This table holds calculated effective electron mass and volume per atom for 17 crystals that contain cadmium. The method was r2SCAN, run in VASP.

```json
[
  {"crystal": "Cd3HgS4 (Cm)", "electron mass (mₑ)": 0.12, "volume per atom (Å³)": 25.6},
  {"crystal": "Mg2In2CdSiO8 (Cm)", "electron mass (mₑ)": 0.30, "volume per atom (Å³)": 12.0},
  {"crystal": "Al3GaCd2Se8 (C2)", "electron mass (mₑ)": 0.20, "volume per atom (Å³)": 26.0},
  {"crystal": "MgCd2SnS4 (P3m1)", "electron mass (mₑ)": 0.80, "volume per atom (Å³)": 26.6},
  {"crystal": "AlCdS2Cl (P2/m)", "electron mass (mₑ)": 0.28, "volume per atom (Å³)": 22.9},
  {"crystal": "MgZnCd2Se4 (R3m)", "electron mass (mₑ)": 0.13, "volume per atom (Å³)": 26.7},
  {"crystal": "MgCd3Te4 (P-43m)", "electron mass (mₑ)": 0.12, "volume per atom (Å³)": 34.9},
  {"crystal": "MgCd4HgSe6 (Cm)", "electron mass (mₑ)": 0.10, "volume per atom (Å³)": 28.6},
  {"crystal": "ZnCd2HgTe4 (Pm)", "electron mass (mₑ)": 0.07, "volume per atom (Å³)": 33.6},
  {"crystal": "Zn3Cd2Se4S (R3m)", "electron mass (mₑ)": 0.12, "volume per atom (Å³)": 24.4},
  {"crystal": "CdSnO2 (Pmn2_1)", "electron mass (mₑ)": 0.18, "volume per atom (Å³)": 16.0},
  {"crystal": "CdZnS2 (R3m)", "electron mass (mₑ)": 0.17, "volume per atom (Å³)": 22.4},
  {"crystal": "ZnCdSe2 (P-4m2)", "electron mass (mₑ)": 0.11, "volume per atom (Å³)": 25.7},
  {"crystal": "MgCdMo2O8 (P2)", "electron mass (mₑ)": 1.77, "volume per atom (Å³)": 11.7},
  {"crystal": "Ti3Cd2O8 (R-3m)", "electron mass (mₑ)": 0.54, "volume per atom (Å³)": 12.8},
  {"crystal": "Y2CdS4 (spinel)", "electron mass (mₑ)": 0.26, "volume per atom (Å³)": 25.4},
  {"crystal": "Mg3Zn2Cd3S8 (Pm)", "electron mass (mₑ)": 0.21, "volume per atom (Å³)": 22.8}
]
```

On the whole, a crystal with a larger effective electron mass has a smaller volume per atom. This is a tendency, not a law. MgCd2SnS4 and CdZnS2 break the pattern. With 0.80 mₑ against 0.17 mₑ, MgCd2SnS4 has the larger effective electron mass. Its volume per atom of 26.6 Å³ is larger than the 22.4 Å³ of CdZnS2.